For this exercise we took 9 films that contain lanthanum and calculated their mean nearest-neighbour distance, band gap and ionisation energy with PBEsol, using the unnamed plane-wave code. The results are in the table.

```
crystal            crystal structure                    film  mean nearest-neighbour distance (Å)  band gap (eV)  ionisation energy (eV)
LaZnPO(100)                   P4/nmm                   8.0 Å                                 2.31           1.24                     3.9
LaY3O6(11-20)                   P3m1                   5.6 Å                                 2.18           2.66                     4.0
LaLuY2O6(11-20)                 P3m1                   7.4 Å                                 2.18           2.79                     4.3
LaBiTe2O(110)                 P4/nmm                   8.5 Å                                 2.63           0.36                     4.5
La2SeNF(110)                    C2/m                  11.4 Å                                 2.44           1.87                     4.5
La2SbTe3(100)                 P4/nmm                   8.8 Å                                 3.09           0.28                     4.6
LaOF(0001)                      R-3m                  20.1 Å                                 2.44           4.04                     5.6
LaTaSi2O8(100)                 I-4m2                  10.3 Å                                 1.73           3.08                     7.0
La2MgHfSO5(11-20)                  –  11 Å, S at the surface                                 2.13           3.05                     7.0
```

As a rule, a larger mean nearest-neighbour distance went along with a smaller band gap in this table. The rule was a tendency, and it had exceptions. The trend did not hold for every pair. LaOF(0001) had the larger mean nearest-neighbour distance (2.44 Å against 2.18 Å), yet its band gap (4.04 eV) was larger than that of LaY3O6(11-20) (2.66 eV). Of all the crystals, LaOF(0001) had the largest band gap (4.04 eV), while La2SbTe3(100) had the smallest (0.28 eV).